## Overview of the calculated maximum zone-centre phonon frequency without LO shift, mean nearest-neighbour distance, bulk modulus and elastic constant C33 of crystals of four elements

The maximum zone-centre phonon frequency without LO shift, mean nearest-neighbour distance, bulk modulus and elastic constant C33 of 19 crystals of four elements are listed in the table below. All values were calculated with MACE-MPA-0 in MACE 0.3.16. It should be kept in mind that such calculations do not establish whether each of these crystals can be synthesized. Some are known only as computed structures.

```
crystal	structure	max. phonon at Γ, no LO shift (cm⁻¹)	mean nearest-neighbour distance (Å)	bulk modulus (GPa)	C33 (GPa)
Ba2YNbO6	P4/mmm	752.2	2.2504	122.0	221.39
YbGdAl2O6	P-3m1	700.0	1.9450	137.0	274.68
Zr2HfSi3C6	P31m	679.3	1.9640	161.7	236.29
Ta2Nb2VC5	R3m	671.4	2.2027	332.6	526.74
Ca2TiGeO6	R3	667.8	1.9807	135.1	209.03
Mn6GaInC2	P4/mmm	582.1	2.1159	155.1	275.73
Hf3Sn3P5N3	P-6	568.9	2.2241	65.7	129.19
TiNbCr2N2	P4mm	537.3	2.0145	247.2	464.39
Ba2TaNbO6	P4/mmm	503.4	2.2243	160.5	293.25
Nb3Co3SiGe2	P-6	391.3	2.4607	199.1	301.52
PdPt5Si5Ge	Pmm2	369.7	2.4440	178.0	388.46
TiTaNb2Co8	R3m	336.7	2.5052	221.3	333.54
MnAlCdCu	P4mm	270.4	2.6317	98.7	130.25
LiCrAsBr	P3m1	265.1	2.6158	41.5	82.77
ZnCo3Ni3Pd	P4mm	240.8	2.5078	190.0	249.50
ZrZnCu2Se4	I-42m	239.1	2.4737	55.9	66.82
Ca3In3CdPb	R-3m	197.8	3.3571	28.6	56.00
CuAgPtIr	P3m1	193.8	2.7106	172.7	241.71
InAuPd2Sn	P3m1	177.2	2.7283	86.5	158.91
```

The elastic constant C33 is highest for Ta2Nb2VC5 (526.74 GPa) and lowest for Ca3In3CdPb (56.00 GPa). Crystals with a higher elastic constant C33 tend to have a higher bulk modulus as well. The tendency does not hold for YbGdAl2O6 and Zr2HfSi3C6. With an elastic constant C33 of 274.68 GPa, YbGdAl2O6 exceeds Zr2HfSi3C6 (236.29 GPa), but its bulk modulus, 137.0 GPa, is lower than that of Zr2HfSi3C6, 161.7 GPa. Averaged over the 3 crystals that contain tantalum, the elastic constant C33 is 384.51 GPa. For the other crystals, the average is 217.91 GPa.